This entry gives elastic constant C33, bulk modulus and volume per atom for 8 crystals of space group P6_3mc that contain oxygen. The values come from SevenNet-l3i5 calculations in SevenNet. The mean atomic mass is not a calculated result. It follows from the formula.

```
crystal,C33 (GPa),mean atomic mass (u),bulk modulus (GPa),volume per atom (Å³)
Mg2Ge3O8,191.8,30,146.1,10.7
Mg2Hf3O8,134.2,55,125.6,12.6
TiSiO4,147.4,23,105.2,21.0
MgO,193.4,20,115.4,12.3
CuO,134.5,40,125.3,11.7
CdO,137.3,64,100.0,17.1
MgCd4O5,142.2,55,98.8,16.2
ZnO,213.9,41,134.5,12.4
```

There is a tendency here. Crystals with a higher bulk modulus usually have a smaller volume per atom. Mg2Hf3O8 goes against this: its bulk modulus is higher than that of MgO (125.6 GPa against 115.4 GPa), yet its volume per atom is larger (12.6 Å³ against 12.3 Å³).